For 7 crystals that contain titanium, the mean nearest-neighbour distance and density were calculated with CHGNet 0.3.0 in the chgnet package and are given below. The mean atomic mass follows directly from the composition and is not a calculated quantity.

```
crystal              mean nearest-neighbour distance (Å)  mean atomic mass (u)  density (g/cm³)
Ti3Pt (Pm-3n)                                       2.60                  84.7             8.77
TiCo (CsCl type)                                    2.58                  53.4             6.69
Sr3HfTiO7 (I4mm)                                    2.15                  50.1             5.86
La2TiMnO6 (P4/mmm)                                  2.12                  47.7             6.29
KLaTiO4 (P4/nmm)                                    2.13                  41.4             4.72
Sr3ZrTi2O9 (P4/mmm)                                 2.15                  39.6             4.99
Ti5VO10 (Amm2)                                      1.93                  28.1             3.93
```

- In the table, Ti5VO10 has the smallest mean nearest-neighbour distance, 1.93 Å, and Ti3Pt the largest, 2.60 Å.
- Crystals with a higher mean atomic mass tend to have a larger mean nearest-neighbour distance as well.
- La2TiMnO6 and Sr3ZrTi2O9 do not follow this: La2TiMnO6 has the higher mean atomic mass (47.7 u against 39.6 u), but its mean nearest-neighbour distance is smaller (2.12 Å against 2.15 Å).